# A survey of crystals of four elements by calculated formation energy, mean nearest-neighbour distance and density

In what follows, 9 crystals of four elements are compared by their formation energy, mean nearest-neighbour distance and density, all calculated with PBE in VASP.

| crystal | structure | formation energy (eV/atom) | mean nearest-neighbour distance (Å) | density (g/cm³) |
|---|---|---|---|---|
| SiGeC4N8 | P-43m | -0.009 | 1.28 | 1.382 |
| Ca2Li2Mg2O5 | P-3m1 | -2.516 | 2.17 | 3.096 |
| TiZnCu2S4 | I-4 | -0.748 | 2.32 | 3.964 |
| Na2MnCoO4 | P-3m1 | -1.459 | 2.10 | 4.498 |
| TiNbSi2Ge2 | F222 | -0.448 | 2.59 | 6.164 |
| ZnAl2FeNi2 | Pm | -0.406 | 2.47 | 6.742 |
| ZrHf2TaSi8 | C222 | -0.513 | 2.61 | 7.449 |
| Ti2TaNi3Ge3 | Amm2 | -0.560 | 2.48 | 8.739 |
| In2Co2AgAu | P-6m2 | 0.257 | 2.62 | 10.454 |

Crystals with a larger mean nearest-neighbour distance mostly have a higher density as well. One exception is Ca2Li2Mg2O5: its mean nearest-neighbour distance is larger than that of Na2MnCoO4 (2.17 Å against 2.10 Å), yet its density, 3.096 g/cm³, is lower than that of Na2MnCoO4, 4.498 g/cm³. Of the crystals listed, In2Co2AgAu has the largest mean nearest-neighbour distance, 2.62 Å, and SiGeC4N8 the smallest, 1.28 Å. Although TiNbSi2Ge2 and In2Co2AgAu are almost alike in mean nearest-neighbour distance, at 2.59 Å and 2.62 Å, their densities of 6.164 g/cm³ and 10.454 g/cm³ are clearly apart.